Computed electronic permittivity and shear modulus of crystals that contain silicon

Unnamed-code calculations with PBEsol give the electronic permittivity and shear modulus of the 10 crystals that contain silicon listed here.

\begin{tabular}{lrrr}
\hline
crystal & structure & electronic relative permittivity & shear modulus (GPa) \\
\hline
HfSi7C8 & Pm & 8.6 & 125.7 \\
SiGe5N8 & I-4 & 5.6 & 106.4 \\
HfSi4C5 & I-4 & 9.6 & 105.9 \\
SiBPN4 & R3 & 3.8 & 87.0 \\
Hf3Si3N8 & R3 & 6.7 & 73.2 \\
Hf2SiSnO8 & I-4m2 & 4.4 & 68.3 \\
Y2CdSiO6 & R-3 & 4.5 & 49.7 \\
HfSi4GeN8 & Pm & 5.0 & 39.4 \\
SiGeO4 & C222\_1 & 2.6 & 30.1 \\
Si3SnO8 & C2 & 2.5 & 23.1 \\
\hline
\end{tabular}

Crystals with a higher shear modulus mostly have a higher electronic permittivity as well. SiBPN4 and HfSi4GeN8 run against this trend. The shear modulus of SiBPN4 is higher (87.0 GPa against 39.4 GPa), but its electronic permittivity is lower (3.8 against 5.0). The shear modulus barely separates SiGe5N8 (106.4 GPa) from HfSi4C5 (105.9 GPa), whereas the electronic permittivity does: 5.6 against 9.6.